Results: elastic constant C44 and bulk modulus of crystals that contain tin

Calculated values of elastic constant C44 and bulk modulus are given for 10 crystals that contain tin. All calculations were carried out in SevenNet at the SevenNet-0 level.

```
crystal             C44 (GPa)  bulk modulus (GPa)
Ba2ZrSnO6 (P4/mmm)       80.9                 145
MgHfZnSnO6 (R3)          73.0                 161
Fe13Sn3 (Pm-3m)          45.8                 114
GaInSn2O6 (R3)           45.5                 140
Mg4GeSnO8 (P3m1)         36.5                 100
SiGeSn2O8 (I-4)          25.5                 180
CoNi2Sn6 (P-3m1)         24.1                  84
PrLuSn6 (P4/mmm)         13.8                  55
SnO2 (P3_221)             8.7                  19
SrCa6Sn (P4/mmm)          8.7                  20
```

The bulk moduli roughly follow the elastic constants C44, with the higher bulk moduli found mostly among the crystals of higher elastic constant C44. A counterexample is Fe13Sn3, whose elastic constant C44 (45.8 GPa) is higher than that of SiGeSn2O8 (25.5 GPa) but whose bulk modulus (114 GPa) is lower than the value for SiGeSn2O8 (180 GPa).

The lowest bulk modulus was calculated for SnO2, 19 GPa, whereas SiGeSn2O8 reaches the highest bulk modulus in the set, 180 GPa. Averaged over the 6 crystals that contain oxygen, the bulk modulus is 124 GPa. For the remaining crystals the mean is 68 GPa.